Computed net spin moment per atom and volume per atom of crystals that contain nitrogen

Below are calculated net spin moment per atom and volume per atom for 6 crystals that contain nitrogen. The calculations used PBEsol and ran in VASP. No calculation went into the mean atomic mass. The formula determines it.

| crystal | structure | net moment per atom (μB) | mean atomic mass (u) | volume per atom (Å³) |
|---|---|---|---|---|
| HfNbCrN3 | P3m1 | 0.367 | 60.9 | 10.1 |
| TaNbCrN3 | P3m1 | 0.334 | 61.3 | 9.8 |
| Li12ReMoN8 | P-4m2 | 0.045 | 21.7 | 9.7 |
| FeN | I4/mmm | 0.000 | 34.9 | 8.1 |
| NbCrRu4N6 | P-3m1 | 0.101 | 52.8 | 9.5 |
| CrH12IN4Cl2 | C2/m | 0.150 | 15.9 | 12.9 |

The volume per atom ranges from 8.1 Å³ for FeN up to 12.9 Å³ for CrH12IN4Cl2. As a rule, the net spin moment per atom goes up with the volume per atom. It is a tendency, not a law. Li12ReMoN8 and NbCrRu4N6 go against the trend. The volume per atom is 9.7 Å³ for Li12ReMoN8 and 9.5 Å³ for NbCrRu4N6. But the net spin moment per atom is 0.045 μB for Li12ReMoN8 and 0.101 μB for NbCrRu4N6, so it is smaller for Li12ReMoN8.